Crystals of space group Pmm2 compared by formation energy, mean nearest-neighbour distance and density

Each row gives the calculated formation energy, mean nearest-neighbour distance and density of one of 8 crystals of space group Pmm2 (MACE-MPA-0, MACE).

\begin{tabular}{lrrr}
\hline
crystal & formation energy (eV/atom) & mean nearest-neighbour distance (Å) & density (g/cm³) \\
\hline
CoAg2Sn & 0.1841 & 2.806 & 9.594 \\
ZrTa3Si4 & -0.3034 & 2.612 & 9.512 \\
HfTi2MoSi4 & -0.4263 & 2.563 & 6.512 \\
Zn3BiP & 0.0365 & 2.549 & 6.380 \\
TaCd2SbAs4 & 0.0406 & 2.595 & 5.978 \\
ZrTaAl12WMo & -0.3288 & 2.667 & 5.917 \\
Ba2SrZr3O9 & -3.3720 & 2.262 & 5.668 \\
Hf3TiS8 & -1.3967 & 2.439 & 4.473 \\
\hline
\end{tabular}

At the extremes of density stand CoAg2Sn with 9.594 g/cm³ and Hf3TiS8 with 4.473 g/cm³. Crystals with a higher formation energy mostly have a higher density as well. The trend fails for TaCd2SbAs4 against ZrTa3Si4. With the higher formation energy (0.0406 eV/atom against -0.3034 eV/atom), TaCd2SbAs4 has the lower density (5.978 g/cm³ against 9.512 g/cm³).